**The minimum optical phonon frequency and volume per atom of crystals of two elements**

This table gives the minimum optical phonon frequency and volume per atom of 8 crystals of two elements. The figures were calculated, using r2SCAN within VASP.

| crystal | structure | min. optical phonon at Γ (cm⁻¹) | volume per atom (Å³) |
|---|---|---|---|
| Si3Ge | Imm2 | 80.47 | 20.7 |
| TaW | Fd-3m | 164.51 | 16.8 |
| AgMo | Cmmm | 66.40 | 16.2 |
| PtO2 | Pnnm | 175.86 | 10.8 |
| TaPd | P4/mmm | 126.19 | 16.1 |
| TlBi2 | P6/mmm | 32.36 | 32.2 |
| NbAl3 | I4/mmm | 175.05 | 15.7 |
| PdRu | P4/mmm | 157.65 | 14.2 |

The minimum optical phonon frequency and the volume per atom tend to move in opposite directions: a higher minimum optical phonon frequency mostly goes with a smaller volume per atom. Compare TaW with TaPd. The minimum optical phonon frequency is 164.51 cm⁻¹ for TaW and 126.19 cm⁻¹ for TaPd, so TaW has the higher minimum optical phonon frequency, but its volume per atom is larger: 16.8 Å³ against 16.1 Å³. For the volume per atom, the extremes are TlBi2 (32.2 Å³) and PtO2 (10.8 Å³), the former being the largest and the latter the smallest.